### Calculated bulk modulus and density of states at the Fermi level of crystals with the rock-salt structure that contain carbon

The following table summarises bulk modulus and density of states at the Fermi level for 6 crystals with the rock-salt structure that contain carbon. The values were computed in VASP 6.6.1 at the r2SCAN level.

\begin{tabular}{lrr}
\hline
crystal & bulk modulus (GPa) & DOS at the Fermi level (states/eV per atom) \\
\hline
HfC & 253.4 & 0.12 \\
TiC & 264.2 & 0.13 \\
ZrC & 230.8 & 0.13 \\
TaC & 340.0 & 0.31 \\
NbC & 311.0 & 0.36 \\
VC & 324.5 & 0.54 \\
\hline
\end{tabular}

Of the crystals listed, TaC has the highest bulk modulus, at 340.0 GPa, and ZrC the lowest, at 230.8 GPa. The bulk modulus and the density of states at the Fermi level tend to rise together, with a higher bulk modulus usually accompanied by a higher density of states at the Fermi level. The tendency does not hold for HfC compared with ZrC. With bulk modulus values of 253.4 GPa and 230.8 GPa, their densities of states at the Fermi level are 0.12 states/eV per atom and 0.13 states/eV per atom, so the density of states at the Fermi level of HfC is lower. With one element moved down its group and the rest kept, the bulk modulus varies without a consistent direction (TiC 264.2 GPa, ZrC 230.8 GPa, HfC 253.4 GPa).